**Point defects in crystals that contain selenium: change in volume per atom and distance to the site's neighbours**

Listed here are 9 point defects in crystals that contain selenium together with their change in volume per atom and distance to the site's neighbours, each obtained from a rev-vdW-DF2 calculation in CP2K.

```json
[
  {"crystal": "TaSe2", "crystal structure": "CdI2 type", "defect": "12.5% P, −2.25% biaxial strain in the (0001) plane", "change in volume (%)": -1.9, "mean distance to neighbours (Å)": 2.4566},
  {"crystal": "HgSe", "crystal structure": "zinc blende", "defect": "Au-doped, cell of 32 atoms", "change in volume (%)": -1.2, "mean distance to neighbours (Å)": 2.5841},
  {"crystal": "Pt3Se5S", "crystal structure": "P3m1", "defect": "5% Sb", "change in volume (%)": 0.1, "mean distance to neighbours (Å)": 2.6785},
  {"crystal": "Hf2TeSe2S", "crystal structure": "P3m1", "defect": "25% Cl", "change in volume (%)": 0.1, "mean distance to neighbours (Å)": 2.7028},
  {"crystal": "PtTeSe", "crystal structure": "C2/m", "defect": "8.33% In", "change in volume (%)": 1.5, "mean distance to neighbours (Å)": 2.7690},
  {"crystal": "Cu3AsSe4", "crystal structure": "I-42m", "defect": "Bi-doped, cell of 32 atoms", "change in volume (%)": 2.1, "mean distance to neighbours (Å)": 2.7709},
  {"crystal": "TaWTe2Se2", "crystal structure": "P3m1", "defect": "12.5% I", "change in volume (%)": -1.1, "mean distance to neighbours (Å)": 2.8026},
  {"crystal": "TaW3Se8", "crystal structure": "Pmm2", "defect": "12.5% Bi", "change in volume (%)": 4.7, "mean distance to neighbours (Å)": 3.0350},
  {"crystal": "Nb2Mo2Se3S5", "crystal structure": "P3m1", "defect": "16.7% Sb", "change in volume (%)": 0.8, "mean distance to neighbours (Å)": 3.0400}
]
```

Crystals with a larger distance to the site's neighbours mostly also have a larger change in volume per atom. TaWTe2Se2 with 12.5% I goes against this trend. Its distance to the site's neighbours is larger than that of PtTeSe with 8.33% In, 2.8026 Å against 2.7690 Å. Yet its change in volume per atom is smaller, −1.1 % against 1.5 %. Nb2Mo2Se3S5 with 16.7% Sb and Bi-doped Cu3AsSe4 form a further exception. The distance to the site's neighbours of Nb2Mo2Se3S5 with 16.7% Sb is larger (3.0400 Å versus 2.7709 Å), while its change in volume per atom (0.8 %) is smaller than that of Bi-doped Cu3AsSe4 (2.1 %). At 4.7 %, the change in volume per atom of TaW3Se8 with 12.5% Bi is the largest listed here. The smallest value, −1.9 %, is that of TaSe2 with 12.5% P.